Table of formation energy, density of states near the Fermi level and density for crystals of space group P-6m2 that contain iridium

This file holds formation energy, density of states near the Fermi level and density for 11 crystals of space group P-6m2 that contain iridium. The values come from r2SCAN calculations run in VASP.

```
crystal    formation energy (eV/atom)  DOS within 0.2 eV of the Fermi level (states/eV per atom)  density (g/cm³)
Pt6RhIr                         0.103                                                        1.8            20.15
Co6NiIr                        -0.014                                                        0.8            11.16
IrRu7                          -0.019                                                        0.7            13.69
IrRu3                          -0.030                                                        0.7            15.02
TiNbIr6                        -0.716                                                        0.5            18.35
SrIr2PbO6                      -1.284                                                        0.5             9.41
NbIr6Mo                        -0.531                                                        0.5            19.00
NbIr6W                         -0.535                                                        0.4            20.21
Cu7Ir                           0.264                                                        0.4            10.03
TaNbIr6                        -0.711                                                        0.3            19.91
Al6CuIr                        -0.335                                                        0.3             5.70
```

NbIr6W has the highest density in the table, 20.21 g/cm³. Al6CuIr has the lowest density, 5.70 g/cm³. In this table, the density of states near the Fermi level says little about the density. Of the crystals listed, 4 contain niobium. On average their density is 19.37 g/cm³. The other crystals average 12.17 g/cm³.